We calculated the minimum direct gap and ionisation energy of 11 films that contain caesium. The method was PBEsol, and the program was VASP.

| crystal | crystal structure | film | minimum direct gap (eV) | ionisation energy (eV) |
|---|---|---|---|---|
| CsHClF(010) | Ima2 | 10.3 Å | 4.998 | 6.6 |
| CsF(110) | rock salt | 12.8 Å | 4.431 | 5.2 |
| Cs3I2Br(110) | P4/mmm | 9.4 Å | 3.532 | 5.0 |
| Cs2IF(100) | P4/mbm | 17.4 Å | 2.635 | 3.3 |
| Cs2PtH2Br4(110) | – | 8 Å, H at the surface | 2.555 | 5.5 |
| Cs2HF(11-20) | R-3m | 8.6 Å | 2.471 | 3.1 |
| Cs2NaScI6(110) | Fm-3m | 12.6 Å | 2.011 | 5.7 |
| Cs2HfS3(010) | P2_1/m | 5.8 Å | 1.782 | 4.2 |
| CsKSe(110) | half-Heusler | 14.2 Å | 1.748 | 3.4 |
| Cs2S3(100) | Cmc2_1 | 7.6 Å | 1.737 | 4.3 |
| CsRbSiI5Br(010) | Imm2 | 15.9 Å | 0.312 | 5.6 |

The minimum direct gap of CsHClF(010) is the largest in this set, at 4.998 eV. At the other end, CsRbSiI5Br(010) has a minimum direct gap of 0.312 eV. Within this set, the ionisation energy does not follow the minimum direct gap in any evident way. The mean minimum direct gap is 3.634 eV for the 4 crystals that contain fluorine. It is 1.954 eV for all other crystals listed.